For 10 crystals of space group I-4m2 the formation energy and volume per atom were computed with PBEsol, using the unnamed plane-wave code, and the results are listed below.

| crystal | formation energy (eV/atom) | volume per atom (Å³) |
|---|---|---|
| SrNiCuAs2 | −0.6096 | 17.567 |
| Zn5TeS4 | −0.7073 | 20.791 |
| Hf2Si3Ge5 | 0.3308 | 23.757 |
| Al2In3As5 | −0.2757 | 25.910 |
| Al3BiAs2 | −0.2081 | 25.577 |
| TiGe | −0.3627 | 16.546 |
| Cs2TeSeO8 | −0.8388 | 20.823 |
| CaCoNiSi2 | −0.6683 | 14.648 |
| Sc3Ta2N3O4 | −2.0646 | 12.241 |
| AlIn6As7 | −0.2209 | 27.351 |

The volume per atom and the formation energy broadly move together here. A larger volume per atom usually means a higher formation energy, though not in every case. Cs2TeSeO8 and TiGe are a case where the trend breaks. Although Cs2TeSeO8 has the larger volume per atom, at 20.823 Å³ versus 16.546 Å³, its formation energy is lower, at −0.8388 eV/atom versus −0.3627 eV/atom. Likewise, Al2In3As5 has a larger volume per atom than Hf2Si3Ge5 (25.910 Å³ and 23.757 Å³), while the formation energy of Al2In3As5, −0.2757 eV/atom, is lower than the 0.3308 eV/atom found for Hf2Si3Ge5. The formation energy is highest for Hf2Si3Ge5, with 0.3308 eV/atom, and lowest for Sc3Ta2N3O4, with −2.0646 eV/atom.